Calculations with PET-MAD-S 1.6 in UPET 0.3.1 supplied the bulk modulus and elastic constant C11 for the 11 crystals that contain cadmium listed here. No calculation was needed for the mean atomic mass, which is fixed by the composition of each crystal.

```
crystal,structure,bulk modulus (GPa),C11 (GPa),mean atomic mass (u)
CdHg3Te4,P-43m,38.0,42.9,153.1
ZnCdHg4Te4S2,P3m1,44.1,58.7,129.6
CdTe,P3_121,43.2,61.2,120.0
ZnCdHgTe3,P3m1,41.0,65.4,126.9
CdSnP2,I-42d,61.3,82.9,73.3
Ba2CdSe2F2,P-4m2,46.1,89.8,83.3
CaLaCd4,F-43m,55.1,103.0,104.8
Cs2CdPbF6,Fm-3m,51.6,103.0,69.9
Zn3CdS4,P3m1,69.6,105.6,54.6
MgCdSn2O6,R3,152.1,294.8,47.0
ZrCdN2,P3m1,166.4,306.3,57.9
```

Among these crystals, ZrCdN2 has the highest bulk modulus, at 166.4 GPa, and CdHg3Te4 the lowest, at 38.0 GPa. As a rule, though not without exceptions, the elastic constant C11 rises with the bulk modulus. One departure from the rule concerns ZnCdHg4Te4S2 and ZnCdHgTe3. Although ZnCdHg4Te4S2 has the higher bulk modulus (44.1 GPa, compared with 41.0 GPa), its elastic constant C11 of 58.7 GPa is lower than the 65.4 GPa of ZnCdHgTe3. A mean bulk modulus of 41.6 GPa is found for the 4 entries that contain tellurium, compared with 86.0 GPa for the rest.